### Table of band gap, ionisation energy and electron affinity for films with (010) faces

The table below lists the band gap, ionisation energy and electron affinity of 14 films with (010) faces, all calculated with RPBE in VASP. The calculations start from structures that had already been relaxed with PBEsol.

| crystal | crystal structure | film | band gap (eV) | ionisation energy (eV) | electron affinity (eV) |
|---|---|---|---|---|---|
| PtGeO3(010) | Cc | 17.6 Å | 0.45 | 5.6 | 5.179 |
| Ge2SeS(010) | Cm | 7.7 Å | 0.86 | 4.8 | 3.895 |
| Ta2O5(010) | Cmmm | 19.5 Å | 1.00 | 5.4 | 4.431 |
| Sc3In2N5(010) | Immm | 4.6 Å | 1.12 | 3.9 | 2.741 |
| Nb2O5(010) | Pmmn | 12.9 Å | 1.28 | 5.6 | 4.346 |
| Rb2S(010) | Pnma | 10.1 Å | 1.47 | 2.8 | 1.304 |
| Mg3ZnO4(010) | C2/m | 6.0 Å | 1.56 | 4.6 | 3.026 |
| HfO2(010) | P2_1/c | 10.4 Å | 1.67 | 3.5 | 1.792 |
| ScAlGaN3(010) | Imm2 | 8.7 Å | 1.98 | 4.3 | 2.308 |
| Ba2LaTaO6(010) | C2/m | 12.1 Å | 2.32 | 4.8 | 2.436 |
| ZnCdF4(010) | Cmmm | 14.0 Å | 2.88 | 7.9 | 4.997 |
| TaAlO4(010) | C2/c | 15.0 Å | 3.13 | 6.8 | 3.677 |
| CaH2(010) | Pnma | 7.1 Å | 3.16 | 4.3 | 1.141 |
| PbF2(010) | Pnma | 7.7 Å | 4.43 | 6.4 | 1.998 |

Crystals with a higher ionisation energy mostly have a larger electron affinity as well. PbF2(010) and Ge2SeS(010) go against this. Although PbF2(010) has the higher ionisation energy of the two, 6.4 eV against 4.8 eV, its electron affinity is smaller, 1.998 eV against 3.895 eV. Likewise, TaAlO4(010) has a higher ionisation energy than Ta2O5(010) (6.8 eV and 5.4 eV, respectively), while its electron affinity is smaller (3.677 eV against 4.431 eV).